# Computed density, longitudinal speed of sound and Debye temperature of selected crystals of space group P4/mmm

The table lists the density, longitudinal speed of sound and Debye temperature of 16 crystals of space group P4/mmm, calculated with PET-MAD-S 1.6 in UPET. The column of mean atomic mass is derived from the chemical formula alone. These results do not show that every crystal listed can be made. Some of them exist only on paper.

| crystal | mean atomic mass (u) | density (g/cm³) | longitudinal speed of sound (km/s) | elastic Debye temperature (K) |
|---|---|---|---|---|
| NbPtRh2 | 123 | 13.864 | 5.484 | 413.1 |
| HfNbN2 | 75 | 11.079 | 5.665 | 415.9 |
| HfPdGe2 | 108 | 10.894 | 3.854 | 244.7 |
| HfAl | 103 | 9.266 | 4.603 | 324.9 |
| AlMo3 | 79 | 8.559 | 5.709 | 367.1 |
| HgSnTeSe | 131 | 7.826 | 3.182 | 182.6 |
| RbWN2F | 63 | 7.745 | 6.261 | 529.3 |
| ZrNbN2 | 53 | 7.662 | 6.795 | 516.5 |
| ReWO6 | 58 | 7.214 | 7.514 | 582.9 |
| InAlN2 | 42 | 6.635 | 7.925 | 701.3 |
| MgSnTeSe | 87 | 5.395 | 4.024 | 255.8 |
| La2MgZn | 92 | 5.282 | 3.196 | 178.4 |
| ZrAl | 59 | 5.108 | 5.880 | 403.3 |
| GeSnS2 | 64 | 4.724 | 4.513 | 297.2 |
| TiAl | 37 | 3.861 | 7.348 | 561.2 |
| Cs2AgAsCl6 | 66 | 3.829 | 3.451 | 205.6 |

Crystals with a higher longitudinal speed of sound tend to have a higher Debye temperature as well, though not without exceptions. The tendency does not hold for AlMo3 compared with NbPtRh2. With longitudinal speed of sound values of 5.709 km/s and 5.484 km/s, their Debye temperatures are 367.1 K and 413.1 K, so the Debye temperature of AlMo3 is lower. Another exception is given by ZrAl and HfNbN2. Although ZrAl has a higher longitudinal speed of sound than HfNbN2, 5.880 km/s versus 5.665 km/s, a Debye temperature of 403.3 K is computed for it, which is lower than the 415.9 K of HfNbN2. A steady decrease of the Debye temperature is seen when one element is replaced by the next in its group: TiAl 561.2 K, ZrAl 403.3 K, HfAl 324.9 K.